### A table of maximum gap near the Fermi level and maximum atomic spin moment for point defects in crystals that contain carbon

The table below collects the maximum gap near the Fermi level and maximum atomic spin moment of 6 point defects in crystals that contain carbon, all of them calculated with LDA in CP2K 2026.2. Before these calculations were made, the structures had been relaxed with a different method, r2SCAN.

```
crystal  crystal structure                      defect  max. gap near the Fermi level (eV)  max. spin moment of an atom (μB)
TiSiC2                 R3m   P-doped, cell of 48 atoms                                0.44                              0.18
K2CO3                 C2/c                     12.5% B                                3.63                              0.33
CO2               P4_12_12                    12.5% Sb                                2.90                              0.42
CuCSN                  R3m  Al-doped, cell of 52 atoms                                1.05                              0.60
SiC                   P3m1  Cu-doped, cell of 70 atoms                                1.13                              0.65
NiCO3                 R-3c  Zn-doped, cell of 40 atoms                                1.28                              1.51
```

Among these crystals the maximum gap near the Fermi level is largest for K2CO3 with 12.5% B, at 3.63 eV, and smallest for P-doped TiSiC2, at 0.44 eV. The maximum atomic spin moment and the maximum gap near the Fermi level of these crystals do not appear to be related in any clear way. The 3 crystals that contain oxygen have a mean maximum gap near the Fermi level of 2.60 eV, whereas the others average 0.87 eV.